Calculated mean nearest-neighbour distance, shear modulus and bulk modulus of crystals of space group Ima2

We calculate the mean nearest-neighbour distance, shear modulus and bulk modulus of 7 crystals of space group Ima2. We use SevenNet-l3i5 and run the calculations in SevenNet 0.13.0. The table below shows the results.

\begin{tabular}{lrrr}
\hline
crystal & mean nearest-neighbour distance (Å) & shear modulus (GPa) & bulk modulus (GPa) \\
\hline
LiGaSe2 & 2.419 & 13 & 32.57 \\
SrZnPt & 2.767 & 17 & 61.52 \\
In2Pb2O5 & 2.190 & 26 & 66.15 \\
Al2AsP & 2.404 & 36 & 78.31 \\
FeSnPb & 2.805 & 18 & 85.75 \\
HfTaSi & 2.662 & 63 & 165.96 \\
CoNiB & 2.119 & 102 & 257.75 \\
\hline
\end{tabular}

The bulk modulus and the shear modulus tend to rise together. A higher bulk modulus usually goes with a higher shear modulus. In2Pb2O5 has a bulk modulus of 66.15 GPa and a shear modulus of 26 GPa. FeSnPb has a higher bulk modulus, 85.75 GPa. Its shear modulus, 18 GPa, is nonetheless lower. This pair goes against the trend.